## Calculated minimum direct gap, volume per atom and effective electron mass for crystals that contain bismuth

The table below holds calculated values of minimum direct gap, volume per atom and effective electron mass for 14 crystals that contain bismuth. All of them come from PBE runs in Quantum ESPRESSO 7.5. The volumes from PBE usually come out slightly larger than measured ones, which makes the densities slightly too low.

```
crystal       structure  minimum direct gap (eV)  volume per atom (Å³)  electron mass (mₑ)
GaBiO3             R-3c                      2.5                12.043                0.45
VBi2PO8             I-4                      2.4                12.635                2.23
Li2Pd4BiAsO8       P4mm                      0.8                13.250                0.51
LiBiO3             C2/c                      1.0                14.214                0.38
AlBi3O6              R3                      2.5                14.651                1.54
BiVO4          I4_1/amd                      2.7                14.762                1.25
GaBiO4           P3_121                      1.1                16.863                0.40
Au2BiAsO8            C2                      1.2                17.381                1.51
NaBiO2             C2/m                      1.6                17.974                0.51
NaBiCl2F2          P4mm                      2.7                18.391                0.40
RbBiO2             R-3m                      1.6                19.133                0.34
Li3Bi          P6_3/mmc                      0.8                21.128                0.28
RbBiS2             R-3m                      1.7                29.495                0.25
K2AgBi             Cmcm                      0.9                36.997                0.16
```

The table shows a tendency for the effective electron mass to decrease as the volume per atom increases. NaBiO2 and LiBiO3 go against this tendency: NaBiO2 has the larger volume per atom (17.974 Å³ against 14.214 Å³), yet its effective electron mass is larger (0.51 mₑ against 0.38 mₑ). A further counterexample comes from AlBi3O6 and GaBiO3. The volume per atom of AlBi3O6 (14.651 Å³) exceeds that of GaBiO3 (12.043 Å³), yet AlBi3O6 has an effective electron mass of 1.54 mₑ, which is larger than the 0.45 mₑ of GaBiO3. The volume per atom peaks at 36.997 Å³ for K2AgBi and bottoms out at 12.043 Å³ for GaBiO3. Averaged over the 10 crystals that contain oxygen, the volume per atom is 15.291 Å³. The remaining crystals average 26.503 Å³.